The following table gives calculated values for 7 crystals that contain sulfur: the density of states near the Fermi level and net spin moment per atom, obtained with RPBE in GPAW. All crystal structures had first been relaxed with rev-vdW-DF2, and the calculations start from these. Note on the mass column: these values follow from the formulas and are not calculated results.

| crystal | DOS within 0.2 eV of the Fermi level (states/eV per atom) | net moment per atom (μB) | mean atomic mass (u) |
|---|---|---|---|
| PdReSe2S2 (P3m1) | 0.5 | 0.15 | 85.78 |
| ReGeSe2S2 (P3m1) | 0.5 | 0.13 | 80.15 |
| ReSnSeS3 (P3m1) | 0.4 | 0.15 | 80.01 |
| ReSnS4 (P3m1) | 0.4 | 0.14 | 72.19 |
| CrPtS4 (P2/m) | 0.4 | 0.40 | 62.55 |
| VPtS4 (P2/m) | 0.4 | 0.18 | 62.38 |
| MnGeSeS (Pmn2_1) | 0.1 | 1.23 | 59.65 |

As a tendency, a higher mean atomic mass goes with a smaller net spin moment per atom. A few crystals may depart from it. An exception can be seen in PdReSe2S2 and ReSnS4. With a mean atomic mass of 85.78 u against 72.19 u, PdReSe2S2 has the higher mean atomic mass, and still its net spin moment per atom is larger: 0.15 μB against 0.14 μB for ReSnS4.